### Work function and mean nearest-neighbour distance of films with (100) faces that contain tin

The table lists the work function and mean nearest-neighbour distance of 7 films with (100) faces that contain tin, calculated with PBEsol in GPAW.

```
crystal	crystal structure	film	work function (eV)	mean nearest-neighbour distance (Å)
CuAu3Sn4(100)	C2/m	16.1 Å	4.6	2.6725
NiAg2Sn(100)	P4/nmm	8.3 Å	4.5	2.6314
AlSn2P3(100)	–	12 Å, Al at the surface	4.7	2.4752
Al3Sn(100)	I4/mmm	6.4 Å	4.3	2.9532
Sn(100)	I4_1/amd	17.5 Å	4.1	2.9874
Si2Ge2SnC(100)	I-4m2	7.3 Å	4.8	2.2388
Li2Sn5(100)	P4/mbm	5.1 Å	3.8	2.9075
```

In general, a larger mean nearest-neighbour distance goes with a smaller work function in this table, although the relation does not hold for every pair. One deviation is found for CuAu3Sn4(100) and NiAg2Sn(100). The mean nearest-neighbour distance is 2.6725 Å for CuAu3Sn4(100) and 2.6314 Å for NiAg2Sn(100), while the work function is 4.6 eV and 4.5 eV, so the work function of CuAu3Sn4(100) is larger despite its larger mean nearest-neighbour distance. Of all entries, Si2Ge2SnC(100) has the largest work function, at 4.8 eV, and Li2Sn5(100) the smallest, at 3.8 eV.